**Results for crystals that contain molybdenum: densities of states near the Fermi level**

We calculate densities of states near the Fermi level for 8 crystals that contain molybdenum with LDA, running GPAW 26.7.0, and list the results below. We take structures that were relaxed beforehand with r2SCAN, not with the method of these calculations. The mean atomic mass is not a calculated result. It follows directly from the formula.

```
crystal            mean atomic mass (u)  DOS within 0.2 eV of the Fermi level (states/eV per atom)
TiMoN2 (P4/mmm)                      43                                                        0.6
TiMoN (I4_1md)                       53                                                        0.7
GaMo2C (P6_3/mmc)                    68                                                        0.6
TaMoC2 (P4/mmm)                      75                                                        0.5
MoSbP (Cmc2_1)                       83                                                        0.2
Ta2VMo3 (P4/mmm)                    117                                                        0.7
ReMo3 (P4/mmm)                      119                                                        0.9
TaWMo (Amm2)                        154                                                        0.5
```

For the density of states near the Fermi level, ReMo3 leads the table with 0.9 states/eV per atom, and MoSbP comes last with 0.2 states/eV per atom. For this set, knowing the density of states near the Fermi level tells us little about the mean atomic mass.